For 9 crystals that contain aluminium, the effective hole mass and band gap were obtained from SCAN calculations carried out with VASP, and the results are collected in the following table. All calculations start from geometries that had been relaxed with PBE.

```
crystal	structure	hole mass (mₑ)	band gap (eV)
BaZrAl2O6	P4/mmm	1.954	2.1
LaScAl2O6	P-3m1	1.737	4.1
LuAl2BiO6	R3	1.630	3.3
LuYAl2O6	R3	0.951	6.0
Al5P4N	Imm2	0.437	0.9
YAl3PN3	Cm	0.423	1.6
Al4AsP3	Cm	0.331	1.8
Al2AsP	R3m	0.296	1.7
AlBSbAs	P3m1	0.235	0.8
```

At the upper end of the range of band gaps stands LuYAl2O6 with 6.0 eV, and at the lower end AlBSbAs with 0.8 eV. A larger effective hole mass is usually accompanied by a larger band gap in this table. Not every crystal fits. BaZrAl2O6 has a larger effective hole mass than LuYAl2O6 (1.954 mₑ against 0.951 mₑ), but a smaller band gap (2.1 eV against 6.0 eV). Averaged over the 4 crystals that contain oxygen, the band gap is 3.9 eV. For the remaining crystals the average is 1.4 eV.